Calculated Young's modulus, volume per atom, density and transverse speed of sound for crystals that contain indium

We calculated Young's modulus, volume per atom, density and transverse speed of sound for 15 crystals that contain indium. The method was PET-MAD-S 1.6 and the program was UPET 0.3.1. The results are collected in the table below.

```
crystal,structure,Young's modulus (GPa),volume per atom (Å³),density (g/cm³),transverse speed of sound (km/s)
Sc3AlInN5,P2/m,349,10.956,5.255,5.216
ZrHfIn2N4,Imma,306,12.361,9.326,3.633
Sc2AlGa3In2N8,C2/m,300,10.468,6.620,4.209
Sc3Ga2InN6,C2,299,10.899,6.007,4.435
Al2In5N7,R-3m,282,11.355,7.584,3.823
AlGaIn4N6,Cm,190,13.864,6.388,3.385
Sc2AlIn3N6,P31m,155,14.233,5.303,3.322
Nb6InPb,Pm-3,138,19.039,9.588,2.322
NbInS2O2,Cmmm,138,16.527,5.088,3.208
Al2In4As3N3,Cm,99,19.291,5.595,2.588
Al2GaIn5Sb2As6,Pm,71,27.736,5.204,2.305
In2Pt,antifluorite,61,21.924,10.723,1.433
In3B5As8,Pm,59,19.729,5.249,2.205
In4SbAs3,P-43m,59,29.967,5.581,2.011
InAuSn2,P-3m1,38,26.353,8.652,1.274
```

For the Young's modulus, the two ends of the range are Sc3AlInN5 and InAuSn2. Sc3AlInN5 sits at the top with 349 GPa, and InAuSn2 sits at the bottom with 38 GPa. Compare the columns for Young's modulus and transverse speed of sound. Where the Young's modulus is higher, the transverse speed of sound is mostly higher too. The tendency does not hold everywhere. Take ZrHfIn2N4 and Sc3Ga2InN6. The Young's modulus of ZrHfIn2N4 is 306 GPa and that of Sc3Ga2InN6 is 299 GPa, so ZrHfIn2N4 has the higher Young's modulus. Even so, the transverse speed of sound of ZrHfIn2N4 is lower than that of Sc3Ga2InN6, 3.633 km/s compared with 4.435 km/s. For the Young's modulus, a mean of 248 GPa holds for the 8 crystals that contain nitrogen, and a mean of 81 GPa for the others. Not every crystal in this list is known to be makeable. Calculations like these do not settle that question, and some of the crystals exist only on paper.